Here are 10 crystals of space group Pnma with their band gaps. The values come from PBEsol calculations run in VASP 6.6.1. The geometries used here were relaxed with PBE first. No calculation is behind the mean atomic mass. It is read off the formula.

```
crystal  band gap (eV)  mean atomic mass (u)
Ba2Ge              0.0                 115.8
NbReP              0.0                 103.4
Ni2Ge              0.0                  63.3
IrSi               0.0                 110.2
P2Te3              0.2                  88.9
GeTe               0.5                 100.1
BaCO3              4.3                  39.5
MgCO3              4.5                  16.9
SrCO3              4.5                  29.5
CaCO3              4.7                  20.0
```

Going down the group in MgCO3 4.5 eV, CaCO3 4.7 eV, SrCO3 4.5 eV, BaCO3 4.3 eV, the band gap doesn't move in one direction all the way. On the whole, band gap goes down as mean atomic mass goes up: where the mean atomic mass is higher, the band gap tends to be smaller. Compare GeTe and Ni2Ge: GeTe has a mean atomic mass of 100.1 u and Ni2Ge one of 63.3 u, so GeTe has the higher mean atomic mass. Its band gap is larger, though: 0.5 eV for GeTe, 0.0 eV for Ni2Ge.